# Computed values of minimum direct gap and maximum atomic spin moment for crystals that contain manganese

SIESTA calculations with PBEsol provided the minimum direct gap and maximum atomic spin moment of the 8 crystals that contain manganese in the table. These calculations used structures relaxed in advance with PBE.

| crystal | structure | minimum direct gap (eV) | max. spin moment of an atom (μB) |
|---|---|---|---|
| CaMnSe2 | I4_1/amd | 1.40 | 4.41 |
| MnO | NiAs type | 0.86 | 4.18 |
| Mn2InCuTe4 | I-42m | 0.94 | 4.41 |
| NaMn2InTe4 | I-42m | 1.51 | 4.43 |
| Mn2InAgTe4 | I-42m | 1.16 | 4.42 |
| NaMnAs | P4/nmm | 0.61 | 3.51 |
| MnPbSe2 | I4_1/amd | 0.78 | 4.37 |
| LiMn2InTe4 | I-42m | 1.53 | 4.44 |

Of the crystals listed, LiMn2InTe4 has the largest minimum direct gap (1.53 eV) and NaMnAs the smallest (0.61 eV). In general, the maximum atomic spin moment is larger where the minimum direct gap is larger. Contrary to this tendency, the maximum atomic spin moment of CaMnSe2 (4.41 μB) is smaller than that of Mn2InAgTe4 (4.42 μB), even though the minimum direct gap of CaMnSe2 (1.40 eV) is larger than that of Mn2InAgTe4 (1.16 eV).

Some of the crystals considered exist only on paper, and calculations of this type do not show whether all of them can be produced.